### Work function and surface energy computed for films that contain copper

Calculated work function and surface energy of 15 films that contain copper (PBEsol, Quantum ESPRESSO).

```
crystal            crystal structure    film  work function (eV)  surface energy (J/m²)
CuF2(010)                     P2_1/c   9.3 Å               7.182                  0.527
NiCu3(110)                      Pmmm   6.1 Å               5.014                  1.811
Al3NiCu(11-20)                  P3m1   6.1 Å               4.658                  1.572
Al6CoCu2Ag(11-20)               P3m1   4.1 Å               4.573                  1.386
ScCu2IN2(11-20)                P-6m2   6.5 Å               4.523                  0.586
SrCu2O3(100)                    Pmmn   3.9 Å               4.519                  0.982
AlNiCu(100)                     I4mm   5.8 Å               4.400                  2.132
AlCu(10-10)                     R-3m   6.3 Å               4.358                  1.142
MgCuSn(110)             half-Heusler   4.4 Å               4.186                  0.965
TiNbCu2(100)                    P2/m   4.8 Å               4.138                  2.350
In8CuAu(010)                    C222  11.9 Å               4.088                  0.529
Mg3Cu5(010)                     Amm2   6.0 Å               4.078                  1.435
TiCu(100)                     P4/nmm   4.6 Å               3.765                  2.295
YCu(110)                   CsCl type  12.1 Å               3.278                  1.202
MgCuP(100)                      Pnma   6.5 Å               2.930                  1.029
```

The surface energy is highest for TiNbCu2(100) (2.350 J/m²) and lowest for CuF2(010) (0.527 J/m²). No clear link between surface energy and work function appears in these data. CuF2(010) and In8CuAu(010) have nearly the same surface energy (0.527 J/m² and 0.529 J/m²) but a clearly different work function (7.182 eV and 4.088 eV).